Distance to the site's neighbours and change in volume per atom, calculated for point defects in crystals that contain gallium

The table lists the distance to the site's neighbours and change in volume per atom of 10 point defects in crystals that contain gallium, calculated with r2SCAN+D3(BJ) in VASP.

```
crystal      crystal structure                      defect  mean distance to neighbours (Å)  change in volume (%)
GaSe                  P6_3/mmc   C-doped, cell of 32 atoms                           2.1172                 -2.27
GaS                   P6_3/mmc                       25% C                           2.1963                 -6.35
GaTe                  P6_3/mmc   P-doped, cell of 32 atoms                           2.3509                 -3.11
Ga2In2Se3S                P3m1  Mn-doped, cell of 32 atoms                           2.4604                 -1.18
Ga3In5Se5S3                 Cm                      20% Cd                           2.5709                 -0.42
Ga3Se2S                   P3m1  Te-doped, cell of 36 atoms                           2.6065                  1.46
GaIn5As3N3                P31m  Sb-doped, cell of 36 atoms                           2.6713                  1.32
AlGaIn2Te4                P3m1  Ge-doped, cell of 32 atoms                           2.7228                  0.26
Ga2In4Sb3P3               Pmm2                      25% Cd                           2.7885                 -1.29
GaIn3Se4                  P3m1                     6.25% I                           2.9587                  1.81
```

- As a tendency, a larger distance to the site's neighbours goes with a larger change in volume per atom.
- Compare Ga2In4Sb3P3 with 25% Cd with Te-doped Ga3Se2S: the distance to the site's neighbours is 2.7885 Å against 2.6065 Å, so larger for Ga2In4Sb3P3 with 25% Cd, while the change in volume per atom of Ga2In4Sb3P3 with 25% Cd is smaller, -1.29 % against 1.46 %.
- Averaged over the 6 crystals that contain indium, the distance to the site's neighbours is 2.6954 Å. The remaining crystals average 2.3177 Å.